The following entries cover 6 sheets that contain hafnium. Their ionisation energy and electron affinity are calculated values, obtained with LDA in GPAW with local orbitals. Before these calculations, the structures were relaxed with r2SCAN+D3(BJ).

| crystal | form | ionisation energy (eV) | electron affinity (eV) |
|---|---|---|---|
| HfSnS4 | single layer | 6.7 | 6.568 |
| Hf2SnS6 | 2 layers | 6.7 | 5.932 |
| Hf2TiS6 | 2 layers | 6.4 | 5.896 |
| Hf2TiSe6 | single layer | 5.5 | 5.489 |
| ZrHfSe3S | single layer | 5.8 | 5.484 |
| Hf2Se3S | single layer | 5.8 | 5.351 |

No crystal in the table exceeds the electron affinity of HfSnS4, which is 6.568 eV, and none falls below that of Hf2Se3S, which is 5.351 eV. Crystals with a higher ionisation energy tend to have a larger electron affinity as well, although the relation is not strict. The tendency does not hold for Hf2Se3S and Hf2TiSe6. With an ionisation energy of 5.8 eV, Hf2Se3S exceeds Hf2TiSe6 (5.5 eV), while its electron affinity of 5.351 eV is smaller than the 5.489 eV of Hf2TiSe6. Among the entries, 3 crystals contain selenium. Their mean electron affinity is 5.441 eV, while that of the others is 6.132 eV.